Table of density, band gap and mean nearest-neighbour distance for crystals of space group R3

For 21 crystals of space group R3, the density, band gap and mean nearest-neighbour distance were calculated with PBE using Quantum ESPRESSO. The values are given below. The mean atomic mass in the table is not a result of the calculations but follows directly from the formula.

| crystal | density (g/cm³) | band gap (eV) | mean nearest-neighbour distance (Å) | mean atomic mass (u) |
|---|---|---|---|---|
| CrAg6SiO8 | 5.836 | 1.00 | 1.86 | 53.46 |
| Ba3Mg2ZnB3O9F3 | 4.288 | 3.99 | 1.76 | 36.16 |
| LaScAlBiO6 | 6.392 | 2.48 | 2.05 | 51.58 |
| LiNbWO6 | 5.778 | 2.90 | 1.88 | 42.19 |
| LiTiSnSbO6 | 5.333 | 1.81 | 2.03 | 39.13 |
| CoNi3Si4 | 6.388 | 0.00 | 2.35 | 43.42 |
| TiCd2SnO6 | 6.283 | 2.06 | 2.04 | 48.74 |
| Al3BiO6 | 6.203 | 2.71 | 1.94 | 38.59 |
| KNaSb2O6 | 4.378 | 2.57 | 2.12 | 40.16 |
| Al3Ga4InO12 | 5.594 | 3.06 | 1.92 | 33.33 |
| LaLuAl2O6 | 7.177 | 5.10 | 1.98 | 46.38 |
| NbAgWO6 | 6.611 | 1.97 | 1.93 | 53.40 |
| CsKGeH6O6 | 3.259 | 3.84 | 1.29 | 23.11 |
| Hf6W6Bi3Sb | 15.455 | 0.00 | 2.76 | 182.67 |
| GaBi3O6 | 8.672 | 2.25 | 2.13 | 79.27 |
| Li2BiSbO6 | 5.857 | 1.63 | 2.05 | 44.06 |
| Pd4Te3S5 | 6.615 | 0.00 | 2.50 | 80.73 |
| Co6PdPtSi8 | 7.770 | 0.00 | 2.35 | 54.99 |
| AlGa5N6 | 5.495 | 2.10 | 1.94 | 38.30 |
| In6SbAs4P | 5.252 | 0.00 | 2.66 | 95.11 |
| Ag6WSiO8 | 6.427 | 0.74 | 1.90 | 61.70 |

A higher mean atomic mass mostly goes together with a higher density in this table. Exceptions exist, such as In6SbAs4P compared with CoNi3Si4. The mean atomic mass of In6SbAs4P (95.11 u) is higher than that of CoNi3Si4 (43.42 u), but its density (5.252 g/cm³) is lower than 6.388 g/cm³. For In6SbAs4P, the mean atomic mass is higher than for CoNi3Si4, yet the density is lower. This follows from the volumes per atom, 30.1 Å³ for In6SbAs4P against 11.3 Å³ for CoNi3Si4: density is mean atomic mass divided by volume per atom, and the volume ratio exceeds the mass ratio. The lowest density is obtained for CsKGeH6O6 (3.259 g/cm³) and the highest density for Hf6W6Bi3Sb (15.455 g/cm³). Measured band gaps are usually larger than those obtained with PBE.